The density and mean nearest-neighbour distance of crystals that contain indium

Using VASP, the density and mean nearest-neighbour distance of 11 crystals that contain indium were calculated with OFR2. The results are set out in the table below. Unlike the other columns, the mean atomic mass was not calculated but taken from the formula.

```
crystal,mean atomic mass (u),density (g/cm³),mean nearest-neighbour distance (Å)
InAu (CsCl type),155.89,12.775,2.9747
InAg2Au (P4/mmm),131.88,12.232,2.8867
In2Au (antifluorite),142.20,10.140,2.8309
InNiSn (half-Heusler),97.41,8.394,2.6577
InCuSn (half-Heusler),99.03,7.852,2.7326
InN (wurtzite),64.41,6.862,2.1617
GaInN2 (Pmc2_1),53.14,6.614,2.0004
NbInO4 (P2/c),45.29,6.236,1.9544
Nb2GaInO8 (P2),41.53,6.087,1.9337
InAgSe2 (I-42d),95.16,5.763,2.6068
InSb (wurtzite),118.29,5.714,2.8137
```

Looking down the column for mean nearest-neighbour distance, we find the largest value for InAu (2.9747 Å) and the smallest for Nb2GaInO8 (1.9337 Å). Crystals with a larger mean nearest-neighbour distance mostly have a higher mean atomic mass as well. The tendency has exceptions. One is InAg2Au, which has a larger mean nearest-neighbour distance than In2Au (2.8867 Å against 2.8309 Å) but a mean atomic mass of 131.88 u, lower than the 142.20 u of In2Au.